# Table of volume per atom and density for crystals that contain carbon

All values in the table were calculated with PET-MAD-S 1.6 in UPET 0.3.1 and give the volume per atom and density of 16 crystals that contain carbon.

```
crystal     structure  volume per atom (Å³)  density (g/cm³)
VW3CN3           P3m1                   9.9             13.8
Si2GeC           Pmm2                  15.4              3.8
TiNb4C2N3         R3m                  10.9              7.4
Zr3Ge2PbC2       Cmm2                  21.9              6.2
TiTa2VC2           Pm                  12.9             10.4
Ta3WC4          Pm-3m                  10.9             14.8
Hf2SiC           Pmm2                  16.3             10.1
Ta2VC3           C2/c                  10.5             11.9
HfTaC            P3m1                  14.8             13.9
HfTaC2          P-6m2                  12.4             12.8
Ti4Mo2CN        P-3m1                  13.3              6.4
Hf2NbCN2         Imm2                  11.6             11.7
ZrMoCS           P3m1                  14.2              6.8
Si8GeSn6C        Amm2                  23.6              4.5
Ta3W2C5          R-3m                  10.8             14.9
Nb3Al2WC2        P3m1                  14.2              7.9
```

In general, the density is lower for crystals whose volume per atom is larger. HfTaC runs against this tendency: its volume per atom is larger than that of TiNb4C2N3 (14.8 Å³ vs. 10.9 Å³), but its density is higher (13.9 g/cm³ vs. 7.4 g/cm³).

With a mean atomic mass of 123.82 u against 48.55 u for TiNb4C2N3, HfTaC has the higher density even though its volume per atom is larger. The 3 crystals that contain germanium have a mean density of 4.8 g/cm³, the others one of 11.0 g/cm³. Ta3W2C5 has the highest density in the table (14.9 g/cm³), and Si2GeC has the lowest density (3.8 g/cm³).

Not all of these crystals are necessarily accessible in practice. Some exist only on paper, and the calculations do not settle this.